For 18 crystals that contain sulfur, the table gives the effective electron mass and formation energy obtained from WC calculations in SIESTA.

| crystal | structure | electron mass (mₑ) | formation energy (eV/atom) |
|---|---|---|---|
| Zr2HfTiSO7 | C2 | 0.9 | −3.089 |
| Li3AlGa2S3O3 | P1 | 0.8 | −1.638 |
| KYHf2S6 | Amm2 | 0.4 | −1.653 |
| Ca3SiS | P3m1 | 0.4 | −0.906 |
| Na6S5O | P3 | 0.4 | −0.967 |
| CsLi3S2 | P-3m1 | 0.4 | −1.069 |
| Na5LiS6 | Amm2 | 0.3 | −0.983 |
| KInS2 | I4/mcm | 0.3 | −1.015 |
| MgPb2Se2S | P3m1 | 0.2 | −0.866 |
| MgHgSi2S5O | P1 | 0.2 | −0.896 |
| Mg3CdSe2S2 | Pm | 0.2 | −1.170 |
| ZnS | R3m | 0.2 | −0.762 |
| NaAg2SbS4 | I-42m | 0.2 | −0.326 |
| Mg3Cd3Se5S | P3m1 | 0.1 | −0.922 |
| Zn3CdSeS3 | R3m | 0.1 | −0.771 |
| Zn3CdSeS3 | P3m1 | 0.1 | −0.702 |
| AlInS3 | R3c | 0.1 | −0.894 |
| Mg2Ag2CS | P4mm | 0.1 | 0.120 |

At 0.120 eV/atom, the formation energy of Mg2Ag2CS is the highest in the set. That of Zr2HfTiSO7, −3.089 eV/atom, is the lowest. The effective electron mass and the formation energy tend to move in opposite directions: crystals with a larger effective electron mass mostly show a lower formation energy.

The tendency does not hold for Ca3SiS and Mg3CdSe2S2. Of the two, Ca3SiS has the larger effective electron mass (0.4 mₑ against 0.2 mₑ), while its formation energy is higher: −0.906 eV/atom against −1.170 eV/atom. Averaged over the 4 crystals that contain oxygen, the formation energy comes to −1.647 eV/atom. For the others the mean is −0.851 eV/atom.